Calculated gap between filled and empty levels and maximum atomic spin moment for point defects in crystals that contain germanium

We calculated the gap between filled and empty levels and maximum atomic spin moment of 11 point defects in crystals that contain germanium with PBE+D3(BJ), using CP2K. The results are summarized in the table. The structures used here come from an earlier relaxation with PBEsol.

```json
[
  {"crystal": "In2Ge2O7", "crystal structure": "Fd-3m", "defect": "Mg-doped, cell of 44 atoms", "gap between filled and empty levels (eV)": 0.00, "max. spin moment of an atom (μB)": 0.084},
  {"crystal": "GeAsSe", "crystal structure": "–", "defect": "As-on-Ge antisite (site 1 of 2), sheet, cell of 24 atoms", "gap between filled and empty levels (eV)": 0.10, "max. spin moment of an atom (μB)": 0.196},
  {"crystal": "SiGeO4", "crystal structure": "C2", "defect": "Bi-doped, cell of 36 atoms", "gap between filled and empty levels (eV)": 0.53, "max. spin moment of an atom (μB)": 0.240},
  {"crystal": "Si5GeN8", "crystal structure": "Pm", "defect": "N vacancy (site 1 of 8), cell of 27 atoms", "gap between filled and empty levels (eV)": 0.22, "max. spin moment of an atom (μB)": 0.381},
  {"crystal": "Si2GeN4", "crystal structure": "Cc", "defect": "N interstitial, cell of 29 atoms", "gap between filled and empty levels (eV)": 0.66, "max. spin moment of an atom (μB)": 0.457},
  {"crystal": "SiGeSn2O8", "crystal structure": "Cmm2", "defect": "Sn vacancy (site 1 of 2), cell of 23 atoms", "gap between filled and empty levels (eV)": 0.00, "max. spin moment of an atom (μB)": 0.577},
  {"crystal": "Ge3N4", "crystal structure": "I-43d", "defect": "C-doped, cell of 28 atoms", "gap between filled and empty levels (eV)": 1.05, "max. spin moment of an atom (μB)": 0.734},
  {"crystal": "GeTe2O6", "crystal structure": "P2_1/c", "defect": "Cl-doped, cell of 36 atoms", "gap between filled and empty levels (eV)": 0.79, "max. spin moment of an atom (μB)": 0.762},
  {"crystal": "Si2GeO6", "crystal structure": "C2", "defect": "H interstitial, cell of 37 atoms", "gap between filled and empty levels (eV)": 0.88, "max. spin moment of an atom (μB)": 0.769},
  {"crystal": "Si3GeO8", "crystal structure": "C2", "defect": "Si vacancy (site 2 of 2), cell of 47 atoms", "gap between filled and empty levels (eV)": 0.69, "max. spin moment of an atom (μB)": 0.906},
  {"crystal": "GeC3O8", "crystal structure": "C2", "defect": "12.5% N", "gap between filled and empty levels (eV)": 0.92, "max. spin moment of an atom (μB)": 0.936}
]
```

Crystals with a larger gap between filled and empty levels tend to have a larger maximum atomic spin moment as well. Compare Bi-doped SiGeO4 with the Sn vacancy in SiGeSn2O8: the gap between filled and empty levels is 0.53 eV for Bi-doped SiGeO4 and 0.00 eV for the Sn vacancy in SiGeSn2O8, so Bi-doped SiGeO4 has the larger gap between filled and empty levels. Its maximum atomic spin moment, however, is smaller, 0.240 μB against 0.577 μB. The same kind of exception appears for C-doped Ge3N4 and the Si vacancy in Si3GeO8. Of the two, C-doped Ge3N4 has the larger gap between filled and empty levels, 1.05 eV against 0.69 eV, but its maximum atomic spin moment is smaller: 0.734 μB against 0.906 μB for the Si vacancy in Si3GeO8.